Summary of formation energy, mean nearest-neighbour distance and minimum direct gap across crystals of space group Cm

This table holds formation energy, mean nearest-neighbour distance and minimum direct gap of 11 crystals of space group Cm, each computed with PBE+D3(BJ) using the unnamed plane-wave code. Calculations like these leave open whether each crystal can be made. A few have never existed outside of paper.

| crystal | formation energy (eV/atom) | mean nearest-neighbour distance (Å) | minimum direct gap (eV) |
|---|---|---|---|
| Al2BiBr | -0.1176 | 2.6142 | 0.3 |
| GaSb3Te2Se3S | -0.2041 | 2.6230 | 0.5 |
| In2TeSe | -0.3633 | 2.7150 | 0.6 |
| GaInSe2 | -0.4625 | 2.5307 | 0.5 |
| TiSn3SeS7 | -0.6786 | 2.5043 | 0.4 |
| HfW2Se2S4 | -0.9386 | 2.4716 | 0.3 |
| NbReMoS6 | -1.0099 | 2.3986 | 1.0 |
| Ta2PtP3F3 | -1.1651 | 2.1947 | 0.6 |
| MgSn5O6 | -1.4909 | 2.1292 | 1.3 |
| NaZr2HO5 | -2.6569 | 1.8182 | 3.3 |
| NaHf2HO5 | -2.6743 | 1.8134 | 3.0 |

Averaged over the 3 crystals that contain oxygen, the minimum direct gap is 2.5 eV, against 0.5 eV for the remaining ones. Where the minimum direct gap is larger, the formation energy is lower in most cases. GaSb3Te2Se3S and HfW2Se2S4 run against this: GaSb3Te2Se3S has the larger minimum direct gap (0.5 eV against 0.3 eV), yet its formation energy is higher, -0.2041 eV/atom against -0.9386 eV/atom. Likewise, In2TeSe has a larger minimum direct gap than TiSn3SeS7 (0.6 eV against 0.4 eV) while its formation energy (-0.3633 eV/atom) is higher than that of TiSn3SeS7 (-0.6786 eV/atom).